Crystals that contain indium: computed density, formation energy, band gap and mean nearest-neighbour distance

We calculate the density, formation energy, band gap and mean nearest-neighbour distance of 13 crystals that contain indium with MS0, using VASP, and collect the results in the table below.

| crystal | structure | density (g/cm³) | formation energy (eV/atom) | band gap (eV) | mean nearest-neighbour distance (Å) |
|---|---|---|---|---|---|
| LiInCd2Se4 | I-42m | 4.97 | -0.788 | 1.6 | 2.5884 |
| NaInCd2Se4 | I-42m | 4.72 | -0.749 | 1.4 | 2.6450 |
| In3AsP2 | Imm2 | 4.97 | -0.249 | 0.6 | 2.5758 |
| InCd2AgSe4 | I-42m | 5.56 | -0.518 | 0.5 | 2.6290 |
| TiInAu | half-Heusler | 9.75 | -0.487 | 0.5 | 2.7098 |
| HfInAu | half-Heusler | 12.55 | -0.613 | 0.5 | 2.7620 |
| Al4In2Sb4AsP | Cm | 4.50 | -0.243 | 0.2 | 2.6105 |
| InB2SbP2 | P3m1 | 4.85 | 0.215 | 0.2 | 2.1668 |
| InAgHg2Te4 | I-42m | 6.97 | -0.279 | 0.0 | 2.7731 |
| InCd2AuSe4 | I-42m | 6.29 | -0.441 | 0.0 | 2.6097 |
| In2AgAsSe2 | I-4m2 | 5.58 | -0.355 | 0.0 | 2.6377 |
| InAu | NiAs type | 11.92 | -0.329 | 0.0 | 2.7721 |
| InAu2Sn | P-6m2 | 11.99 | -0.329 | 0.0 | 2.7926 |

The mean nearest-neighbour distance and the density tend to move together: where the mean nearest-neighbour distance is larger, the density is usually higher too. A comparison of NaInCd2Se4 and InCd2AuSe4 runs against this tendency. NaInCd2Se4 has the larger mean nearest-neighbour distance of the two (2.6450 Å against 2.6097 Å), while its density (4.72 g/cm³) is lower than that of InCd2AuSe4 (6.29 g/cm³). The density spans from 4.50 g/cm³ for Al4In2Sb4AsP to 12.55 g/cm³ for HfInAu.